VASP calculations with PBEsol gave the volume per atom and density of the 12 crystals that contain tellurium in the table. The mean atomic mass follows directly from each formula and is not an output of the calculations.

```
crystal,structure,volume per atom (Å³),density (g/cm³),mean atomic mass (u)
Ni3Te2,P2_1/m,16.72,8.566,86
ZnCdPb10Te12,C2/m,32.02,8.169,158
BiAs3Te3,Cm,27.11,7.145,117
ZnHg2PbTe4,Pmm2,35.26,6.971,148
CdHgTeSe,Pm,31.48,6.851,130
ZnCdHgTe3,P3m1,32.19,6.545,127
Pd2TeSeS2,P2_1,20.60,6.495,81
Zn2BeHgTe4,C2,27.91,6.328,106
AlCd2AgTe4,I-42m,32.04,5.637,109
MgAg2SnTe4,I-42m,32.70,5.517,109
ZnCd3TeSe2S,Pm,27.19,5.497,90
Zr3TeSe3S2,R3,25.24,5.133,78
```

On the whole, the mean atomic mass is higher for crystals whose volume per atom is larger. Not every pair fits. Although the volume per atom of MgAg2SnTe4 is larger than that of CdHgTeSe (32.70 Å³, 31.48 Å³), its mean atomic mass, 109 u, is lower than the 130 u of CdHgTeSe. ZnCdPb10Te12 and AlCd2AgTe4 have nearly the same volume per atom (32.02 Å³ and 32.04 Å³) but clearly different mean atomic masses (158 u and 109 u).